These 17 crystals of space group R3 are listed with their band gaps, which we calculated with rSCAN in VASP. The crystal structures were relaxed beforehand with PBEsol, a different method from the one used here. No calculation is needed for the mean atomic mass, since the formula fixes it.

```json
[
  {"crystal": "Fe2RuBiO6", "mean atomic mass (u)": 51.77, "band gap (eV)": 0.0},
  {"crystal": "HfZn2SnO6", "mean atomic mass (u)": 52.40, "band gap (eV)": 3.3},
  {"crystal": "AlFeBi2Se6", "mean atomic mass (u)": 97.46, "band gap (eV)": 0.2},
  {"crystal": "Li2WSnTe6", "mean atomic mass (u)": 108.20, "band gap (eV)": 0.0},
  {"crystal": "Co3NiSi4", "mean atomic mass (u)": 43.48, "band gap (eV)": 0.0},
  {"crystal": "Al4NiPt3", "mean atomic mass (u)": 93.98, "band gap (eV)": 0.0},
  {"crystal": "Na2TiMoO6", "mean atomic mass (u)": 28.58, "band gap (eV)": 2.4},
  {"crystal": "Ir8Si7Ge", "mean atomic mass (u)": 112.94, "band gap (eV)": 0.0},
  {"crystal": "AlGa3O6", "mean atomic mass (u)": 33.21, "band gap (eV)": 4.1},
  {"crystal": "Al2GaInO6", "mean atomic mass (u)": 33.45, "band gap (eV)": 3.8},
  {"crystal": "Al3GaO6", "mean atomic mass (u)": 24.67, "band gap (eV)": 5.6},
  {"crystal": "ZnCdSn2O6", "mean atomic mass (u)": 51.12, "band gap (eV)": 1.9},
  {"crystal": "Cr2AlSbSe6", "mean atomic mass (u)": 72.66, "band gap (eV)": 0.8},
  {"crystal": "AlFeBi2O6", "mean atomic mass (u)": 59.68, "band gap (eV)": 1.7},
  {"crystal": "AlFeBi2S6", "mean atomic mass (u)": 69.31, "band gap (eV)": 0.4},
  {"crystal": "Co8Si7Ge", "mean atomic mass (u)": 46.29, "band gap (eV)": 0.0},
  {"crystal": "NaLiNb2O6", "mean atomic mass (u)": 31.17, "band gap (eV)": 3.6}
]
```

A higher mean atomic mass usually comes with a smaller band gap here, with some exceptions. Take Cr2AlSbSe6 and Co3NiSi4: the mean atomic mass is higher for Cr2AlSbSe6 (72.66 u against 43.48 u), but the band gap is larger (0.8 eV against 0.0 eV). Here only one element changes, down a group, and the band gap falls every time: AlFeBi2O6 1.7 eV, AlFeBi2S6 0.4 eV, AlFeBi2Se6 0.2 eV. For the 3 crystals that contain gallium, the mean band gap comes to 4.5 eV. The others average 1.0 eV.